For 8 crystals of space group C222 that contain tellurium, the density, mean nearest-neighbour distance and formation energy below were computed with PET-OMat-S using UPET 0.3.1. Unlike the other columns, the mean atomic mass is fixed by the formula.

| crystal | density (g/cm³) | mean atomic mass (u) | mean nearest-neighbour distance (Å) | formation energy (eV/atom) |
|---|---|---|---|---|
| Be2CdTe3 | 5.838 | 85.54 | 2.5634 | -0.181 |
| ScGe2Sb3Te4Se4 | 5.593 | 98.70 | 2.8599 | -0.278 |
| Cd3Te2Se | 6.127 | 111.90 | 2.8106 | -0.406 |
| ZnCd3PbTe4Se | 5.556 | 119.92 | 2.7721 | -0.414 |
| Sc2GeSnSb2Te8 | 5.768 | 110.40 | 2.9508 | -0.427 |
| MgZnCd3Te4Se | 5.077 | 101.63 | 2.7284 | -0.572 |
| Sc3Ge2SbTe4Se4 | 5.251 | 87.73 | 2.8141 | -0.737 |
| Mg3Te2Se | 4.006 | 67.85 | 2.7410 | -0.894 |

Where the formation energy is higher, the density tends to be higher too. Be2CdTe3 goes against this: its formation energy is higher than that of Cd3Te2Se (-0.181 eV/atom against -0.406 eV/atom), yet its density is lower (5.838 g/cm³ against 6.127 g/cm³). The density is highest for Cd3Te2Se, at 6.127 g/cm³, and lowest for Mg3Te2Se, at 4.006 g/cm³.